This table reports calculated mean nearest-neighbour distance and surface energy for 9 films with (111) faces. All values come from MACE-MPA-0 calculations performed in MACE 0.3.16.

| crystal | crystal structure | film | mean nearest-neighbour distance (Å) | surface energy (J/m²) |
|---|---|---|---|---|
| Ni(111) | fcc | 10.0 Å | 2.490 | 2.61 |
| Co(111) | fcc | 18.3 Å | 2.461 | 2.26 |
| NbCo3(111) | Cu3Au type | 8.3 Å | 2.508 | 2.23 |
| FeNi3(111) | Cu3Au type | 6.0 Å | 2.466 | 2.15 |
| AlCo3(111) | Cu3Au type | 6.1 Å | 2.479 | 1.91 |
| Rh(111) | fcc | 6.5 Å | 2.715 | 1.90 |
| Ru2P(111) | antifluorite | 15.8 Å | 2.391 | 1.67 |
| Fe3Ge(111) | Cu3Au type | 4.1 Å | 2.487 | 1.51 |
| ScIn3(111) | Cu3Au type | 10.3 Å | 3.121 | 0.61 |

Within this set, the surface energy offers no reliable guide to the mean nearest-neighbour distance. ScIn3(111) shows the largest mean nearest-neighbour distance in the set, 3.121 Å, while the smallest mean nearest-neighbour distance, 2.391 Å, is found for Ru2P(111).